For 7 crystals of space group Cm, I calculated the transverse speed of sound and Young's modulus with r2SCAN in VASP 6.6.1. The results are in the table below.

```json
[
  {"crystal": "GaInN2", "transverse speed of sound (km/s)": 3.440, "Young's modulus (GPa)": 201.0},
  {"crystal": "SiGe", "transverse speed of sound (km/s)": 4.021, "Young's modulus (GPa)": 152.3},
  {"crystal": "GaIn2AsP2", "transverse speed of sound (km/s)": 2.777, "Young's modulus (GPa)": 95.9},
  {"crystal": "In2CdSnAsP3", "transverse speed of sound (km/s)": 2.529, "Young's modulus (GPa)": 81.8},
  {"crystal": "Ga4Te2SeS3", "transverse speed of sound (km/s)": 2.192, "Young's modulus (GPa)": 51.2},
  {"crystal": "Ga4Te2Se3S", "transverse speed of sound (km/s)": 2.039, "Young's modulus (GPa)": 47.4},
  {"crystal": "GaAgHg2SeS3", "transverse speed of sound (km/s)": 1.602, "Young's modulus (GPa)": 44.9}
]
```

At 201.0 GPa, the Young's modulus of GaInN2 is the highest in the table. That of GaAgHg2SeS3, at 44.9 GPa, is the lowest. There is a general tendency for the Young's modulus to be higher where the transverse speed of sound is higher. An exception can be seen in SiGe, whose transverse speed of sound (4.021 km/s) is higher than that of GaInN2 (3.440 km/s), while its Young's modulus (152.3 GPa) is lower than that of GaInN2 (201.0 GPa). Of the crystals in the table, 3 contain sulfur. Their mean Young's modulus is 47.8 GPa, while that of the others is 132.8 GPa. Please bear in mind that some of these crystals exist only on paper, and calculations of this kind cannot show whether all of them can be made.